## Surface energy and mean nearest-neighbour distance of films with (110) faces

What the table holds is the surface energy and mean nearest-neighbour distance of 13 films with (110) faces, and every value comes from a SevenNet-l3i5 calculation run in SevenNet.

```
crystal        crystal structure    film  surface energy (J/m²)  mean nearest-neighbour distance (Å)
SrCO3(110)                  Pnma  11.2 Å                  0.541                                1.532
Co2NiSi6(110)               Immm   9.2 Å                  1.265                                2.292
InP(110)             zinc blende  10.5 Å                  0.569                                2.559
NiMoSi(110)         half-Heusler   7.9 Å                  2.007                                2.382
Li2GeO3(110)              Cmc2_1  14.3 Å                  0.872                                1.810
WSi2(110)                 I4/mmm   6.8 Å                  1.712                                2.523
LaO(110)               rock salt  10.8 Å                  0.816                                2.485
HfSiO4(110)                F-43m  11.7 Å                  1.473                                1.681
WP(110)                   I4_1md   3.4 Å                  1.842                                2.425
PbBi(110)                 P4/mmm   4.9 Å                  0.150                                3.263
BAs(110)             zinc blende  21.9 Å                  1.014                                2.068
NiMo(110)                 P4/mmm   7.4 Å                  2.116                                2.556
MgZnO2(110)               P4/mmm   4.3 Å                  0.702                                2.129
```

Nothing in the table has a surface energy above that of NiMo(110), 2.116 J/m², or below that of PbBi(110), 0.150 J/m². As for surface energy and mean nearest-neighbour distance, I can't see a clear link between them in these numbers. Averaging the surface energy over the 3 crystals that contain nickel gives 1.796 J/m². Over the others it gives 0.969 J/m².